Point defects in crystals that contain selenium: density of states near the Fermi level and substitution energy

Each of the 10 point defects in crystals that contain selenium in the table was calculated with r2SCAN using VASP, and the columns give their density of states near the Fermi level and substitution energy.

```
crystal,crystal structure,defect,DOS within 0.4 eV of the Fermi level (states/eV per atom),substitution energy (eV)
La2SeS,P4/mmm,"Cl-doped, cell of 32 atoms",0.6,1.104
Hf3Te2Se2S2,–,"P-doped, sheet, cell of 27 atoms",0.1,0.775
PdPtTe2Se2,Pm,"P-doped, cell of 24 atoms",0.3,0.472
BiAsSe,Pnma,"Sn-doped, cell of 24 atoms",0.2,0.439
Ag4TeSe5,I4/m,"Bi-doped, cell of 30 atoms",0.4,0.428
InAgSe2,R-3m,"Sn-doped, cell of 28 atoms",0.2,0.422
Cu3SbSe4,I-42m,"W-doped, cell of 32 atoms",0.3,0.285
Ti5Se4,I4/m,"P-doped, cell of 27 atoms",0.8,0.284
CdSn2Te2Se,P3m1,"Cl-doped, cell of 24 atoms",0.2,-0.222
Cr3Se4,P-1,"Ti-doped, cell of 28 atoms",0.4,-1.069
```

No clear trend links the substitution energy to the density of states near the Fermi level among the entries listed. W-doped Cu3SbSe4 and P-doped Ti5Se4 have nearly the same substitution energy (0.285 eV and 0.284 eV), but clearly different values of density of states near the Fermi level, 0.3 states/eV per atom and 0.8 states/eV per atom. The highest substitution energy in the table belongs to Cl-doped La2SeS (1.104 eV), the lowest to Ti-doped Cr3Se4 (-1.069 eV). The defect energies refer to atoms exchanged with the pure elements, and the defects themselves are neutral.